## Crystals that contain oxygen: band gaps

Here we have 9 crystals that contain oxygen, and the table gives their band gaps as we calculate them with PBEsol in GPAW 26.7.0. The structures we start from come out of an earlier relaxation with PBE, not with the method used here. One column is not a calculated result: the mean atomic mass, which we read off the formula.

```
crystal              band gap (eV)  mean atomic mass (u)
WO2 (rutile)                 0.000                    72
LiNiO2 (R-3m)                0.000                    24
Hf2TiWO8 (C2/m)              0.000                    60
HfTiGe2O6 (P4/mmm)           1.471                    47
K2TaNbO6 (Fm-3m)             1.705                    45
TiSi2SnO8 (Immm)             1.819                    29
Ba4TiSn3O12 (Im-3m)          1.882                    57
Sr2TiSnO6 (P4mm)             2.707                    44
Zr2TiPb3O9 (Cm)              2.806                    66
```

We get a mean band gap of 1.781 eV for the 6 crystals that contain titanium and 0.568 eV for all the others. Sorting by mean atomic mass doesn't sort the crystals by band gap in any clear way.

Keep in mind that PBEsol usually underestimates band gaps compared with measurements.